## Data on films that contain copper: density of states near the Fermi level and work function

The values in this table are calculated density of states near the Fermi level and work function for 13 films that contain copper, obtained with PBEsol as implemented in GPAW. Structures used here come from an earlier relaxation with PBE.

```json
[
  {"crystal": "Ti3CuSi2(100)", "crystal structure": "–", "film": "10 Å, Cu at the surface", "DOS within 0.2 eV of the Fermi level (states/eV per atom)": 0.86, "work function (eV)": 3.144},
  {"crystal": "CuS(001)", "crystal structure": "Cmcm", "film": "21.9 Å", "DOS within 0.2 eV of the Fermi level (states/eV per atom)": 0.25, "work function (eV)": 3.188},
  {"crystal": "TiCu(100)", "crystal structure": "P4/nmm", "film": "6.3 Å", "DOS within 0.2 eV of the Fermi level (states/eV per atom)": 1.10, "work function (eV)": 3.666},
  {"crystal": "CuAuSn2(11-20)", "crystal structure": "P-6m2", "film": "10.8 Å", "DOS within 0.2 eV of the Fermi level (states/eV per atom)": 0.41, "work function (eV)": 4.209},
  {"crystal": "Cu3AuSn4(10-10)", "crystal structure": "P-3m1", "film": "3.7 Å", "DOS within 0.2 eV of the Fermi level (states/eV per atom)": 0.52, "work function (eV)": 4.355},
  {"crystal": "Ti2AlCu3(11-20)", "crystal structure": "–", "film": "8 Å, Al at the surface", "DOS within 0.2 eV of the Fermi level (states/eV per atom)": 0.94, "work function (eV)": 4.384},
  {"crystal": "Al2Cu(110)", "crystal structure": "antifluorite", "film": "16.4 Å", "DOS within 0.2 eV of the Fermi level (states/eV per atom)": 0.33, "work function (eV)": 4.569},
  {"crystal": "Al3CuPt(11-20)", "crystal structure": "P3m1", "film": "8.5 Å", "DOS within 0.2 eV of the Fermi level (states/eV per atom)": 0.29, "work function (eV)": 4.719},
  {"crystal": "CuPt(11-20)", "crystal structure": "R-3m", "film": "8.2 Å", "DOS within 0.2 eV of the Fermi level (states/eV per atom)": 0.83, "work function (eV)": 4.986},
  {"crystal": "CoCu2(0001)", "crystal structure": "P-3m1", "film": "6.3 Å", "DOS within 0.2 eV of the Fermi level (states/eV per atom)": 1.13, "work function (eV)": 4.990},
  {"crystal": "Cu3Pt(111)", "crystal structure": "Cu3Au type", "film": "8.6 Å", "DOS within 0.2 eV of the Fermi level (states/eV per atom)": 0.36, "work function (eV)": 5.013},
  {"crystal": "CuO(101)", "crystal structure": "P4_2/mmc", "film": "5.1 Å", "DOS within 0.2 eV of the Fermi level (states/eV per atom)": 0.71, "work function (eV)": 5.271},
  {"crystal": "CuAgS2(010)", "crystal structure": "P2_1/c", "film": "9.5 Å", "DOS within 0.2 eV of the Fermi level (states/eV per atom)": 0.68, "work function (eV)": 5.563}
]
```

No clear connection between the density of states near the Fermi level and the work function appears in these data. The 3 crystals that contain titanium have a mean work function of 3.731 eV, the others one of 4.686 eV. The work function is largest for CuAgS2(010) (5.563 eV) and smallest for Ti3CuSi2(100) (3.144 eV).